## Formation energy and mean nearest-neighbour distance of crystals of space group C2

For 17 crystals of space group C2, the formation energy and mean nearest-neighbour distance were calculated with PBE using GPAW, and the results are given below. No calculation is required for the mean atomic mass, which is fixed by the formula.

```
crystal	formation energy (eV/atom)	mean atomic mass (u)	mean nearest-neighbour distance (Å)
Si3GeO8	-2.4027	23.74	1.650
Si2GeO6	-2.3031	24.98	1.656
Zr3Si3N8	-1.0943	33.57	1.813
SiGe3S8	-0.3436	41.87	2.201
NaLiGe2	-0.0659	43.80	2.679
Li2Al2TeSe3	-0.9906	54.04	2.487
Sc2Ta2Al3GaSi4	-0.2827	59.57	2.678
Ge4Se5S3	-0.2839	65.13	2.320
Nb4AsP3	-0.9513	67.43	2.547
Hf2Nb4C5	-0.7969	71.70	2.171
V2Mo8Si3Ge3	-0.3293	73.23	2.535
CuAuSi4Sn4	0.1574	84.77	2.566
W2MoSiGe5	0.0089	94.98	2.630
In2Cu2Te3S	-0.3202	96.45	2.493
Ta3NbAs3P	-0.6706	111.44	2.586
Cd4CuAuSn4	0.0024	118.50	2.758
TaNb3Bi4	0.3381	161.95	2.883
```

At the upper end of the range of formation energy lies TaNb3Bi4 with 0.3381 eV/atom. At the lower end lies Si3GeO8 with −2.4027 eV/atom. For most crystals in the table, a larger mean nearest-neighbour distance is accompanied by a higher formation energy.

An exception to this tendency is Nb4AsP3: its mean nearest-neighbour distance is larger than that of Ge4Se5S3 (2.547 Å against 2.320 Å), yet its formation energy is lower (−0.9513 eV/atom against −0.2839 eV/atom). A similar mean nearest-neighbour distance does not imply a similar formation energy, as seen for Nb4AsP3 (2.547 Å, −0.9513 eV/atom) and CuAuSi4Sn4 (2.566 Å, 0.1574 eV/atom).